Calculated density, volume per atom and band gap for crystals of space group R3m that contain oxygen

Here are density, volume per atom and band gap for 9 crystals of space group R3m that contain oxygen. All values come from optB86b-vdW calculations run in VASP 6.6.1.

```
crystal   density (g/cm³)  volume per atom (Å³)  band gap (eV)
CoPtSeO            10.410                 13.92           0.00
CuPtSeO            10.182                 14.42           0.00
ZnPtSeO             9.645                 15.30           0.00
CdCuO2              6.258                 13.80           0.00
BaTiO3              5.997                 12.91           2.26
KNbO3               4.497                 13.29           2.05
MgScGaO4            4.231                 11.38           3.23
MgSO                2.754                 14.54           0.00
NaCNO               1.940                 13.91           4.45
```

On the whole, crystals with a larger band gap have a smaller volume per atom, though not every pair follows this. NaCNO and BaTiO3 don't fit this. The band gap of NaCNO is larger (4.45 eV vs. 2.26 eV), but its volume per atom of 13.91 Å³ is larger than the 12.91 Å³ of BaTiO3. Of all crystals in the table, ZnPtSeO has the largest volume per atom (15.30 Å³) and MgScGaO4 the smallest volume per atom (11.38 Å³). On average, the volume per atom is 14.55 Å³ for the 3 crystals that contain selenium and 13.30 Å³ for the others.